# Formation energy, minimum optical phonon frequency and elastic constant C12: results for crystals that contain germanium

This table holds formation energy, minimum optical phonon frequency and elastic constant C12 for 14 crystals that contain germanium. The calculations used MACE-MPA-0 as implemented in MACE.

<table>
<tr><th>crystal</th><th>structure</th><th>formation energy (eV/atom)</th><th>min. optical phonon at Γ (cm⁻¹)</th><th>C12 (GPa)</th></tr>
<tr><td>Ta6SiGe</td><td>Pm-3</td><td>-0.277</td><td>83.0</td><td>159.26</td></tr>
<tr><td>WGeC2</td><td>P-4m2</td><td>0.538</td><td>124.0</td><td>124.15</td></tr>
<tr><td>ZrHfGeSnO6</td><td>R3m</td><td>-2.620</td><td>67.4</td><td>111.11</td></tr>
<tr><td>NbSi4Ge2C3</td><td>P3m1</td><td>0.032</td><td>25.6</td><td>106.43</td></tr>
<tr><td>HoOs2Ge2</td><td>I4/mmm</td><td>-0.385</td><td>65.5</td><td>90.80</td></tr>
<tr><td>TaGaGeC</td><td>P3m1</td><td>0.202</td><td>31.9</td><td>83.54</td></tr>
<tr><td>Al3Ge</td><td>P6_3/mmc</td><td>0.107</td><td>55.8</td><td>56.97</td></tr>
<tr><td>CuGeAsSe</td><td>R3m</td><td>-0.186</td><td>59.9</td><td>46.03</td></tr>
<tr><td>Ge7Se5S2</td><td>R-3m</td><td>-0.209</td><td>-60.0</td><td>34.52</td></tr>
<tr><td>Sr3GeTe</td><td>P3m1</td><td>-0.835</td><td>50.6</td><td>32.62</td></tr>
<tr><td>Si2Ge3Pb</td><td>I-4m2</td><td>0.156</td><td>54.1</td><td>28.97</td></tr>
<tr><td>Ge3C</td><td>P-6m2</td><td>0.512</td><td>49.3</td><td>28.90</td></tr>
<tr><td>GeO2</td><td>P3_121</td><td>-1.790</td><td>103.6</td><td>23.03</td></tr>
<tr><td>Ba3GeTe4</td><td>Pm-3m</td><td>-1.235</td><td>-145.0</td><td>4.91</td></tr>
</table>

In this set, the formation energy does not follow the elastic constant C12 in any clear way. The mean formation energy is 0.321 eV/atom for the 4 crystals that contain carbon and -0.727 eV/atom for the rest. Imaginary phonon frequencies appear in the table as negative numbers. Any one of them shows that the structure is not stable as it is.